**Calculated bulk modulus, Poisson's ratio, density and mean nearest-neighbour distance of crystals that contain tellurium**

Listed below are the bulk modulus, Poisson's ratio, density and mean nearest-neighbour distance of 10 crystals that contain tellurium, as calculated with rVV10 in the unnamed code.

<table>
<tr><th>crystal</th><th>structure</th><th>bulk modulus (GPa)</th><th>Poisson's ratio</th><th>density (g/cm³)</th><th>mean nearest-neighbour distance (Å)</th></tr>
<tr><td>Sn2Te3S</td><td>Fmm2</td><td>28.2</td><td>0.38</td><td>5.2</td><td>2.6785</td></tr>
<tr><td>Sn2Te</td><td>P2_1/m</td><td>29.1</td><td>0.30</td><td>5.3</td><td>2.8731</td></tr>
<tr><td>Ga4TeSe2S</td><td>Cm</td><td>30.2</td><td>0.26</td><td>4.7</td><td>2.4894</td></tr>
<tr><td>SbAsTe3</td><td>C2/m</td><td>35.6</td><td>0.26</td><td>6.0</td><td>2.9626</td></tr>
<tr><td>Ti2TeSe2S</td><td>P3m1</td><td>37.0</td><td>0.26</td><td>4.8</td><td>2.5908</td></tr>
<tr><td>TiMoTe4</td><td>P-6m2</td><td>37.3</td><td>0.28</td><td>6.6</td><td>2.7908</td></tr>
<tr><td>As2Te3</td><td>R-3m</td><td>38.8</td><td>0.25</td><td>6.0</td><td>2.9247</td></tr>
<tr><td>ScGeSnSbTe5</td><td>P3m1</td><td>39.9</td><td>0.26</td><td>5.8</td><td>3.0084</td></tr>
<tr><td>WMo3Te8</td><td>Pmm2</td><td>40.3</td><td>0.23</td><td>7.8</td><td>2.7655</td></tr>
<tr><td>WTe2</td><td>Pa-3</td><td>94.5</td><td>0.30</td><td>9.4</td><td>2.7827</td></tr>
</table>

- Of all entries, WTe2 has the highest bulk modulus (94.5 GPa) and Sn2Te3S the lowest (28.2 GPa).
- As a tendency, bulk modulus and density rise together. Entries with a higher bulk modulus generally show a higher density.
- One exception is Ga4TeSe2S: its bulk modulus is higher than that of Sn2Te3S (30.2 GPa against 28.2 GPa), yet its density is lower, at 4.7 g/cm³ against 5.2 g/cm³.
- ScGeSnSbTe5 and WMo3Te8 have nearly the same bulk modulus (39.9 GPa and 40.3 GPa) but clearly different density: 5.8 g/cm³ against 7.8 g/cm³.